Values: density and mean nearest-neighbour distance of 10 crystals that contain thorium, obtained from PBEsol calculations run in the unnamed code.

```
crystal    structure  density (g/cm³)  mean nearest-neighbour distance (Å)
ThCr2B6         Immm            7.973                                 1.95
ThHfSi2O8      I-4m2            6.831                                 1.74
ThSeO         P4/nmm            9.730                                 2.62
Th2Au3Pd       P-6m2           14.881                                 2.87
ThFeB4          Cmmm            9.024                                 1.97
ThCo2Ge2      P4/nmm           10.309                                 2.51
ThAlPt2         Cmcm           13.652                                 2.70
ThHfPd6     P6_3/mmc           13.012                                 2.81
ThGd2Fe9         R3m            9.986                                 2.54
ThYN2         P4/mmm            9.210                                 2.49
```

Broadly, mean nearest-neighbour distance and density rise together, so a larger mean nearest-neighbour distance usually means a higher density. ThSeO goes against this: its mean nearest-neighbour distance is larger than that of ThCo2Ge2 (2.62 Å against 2.51 Å), yet its density is lower (9.730 g/cm³ against 10.309 g/cm³).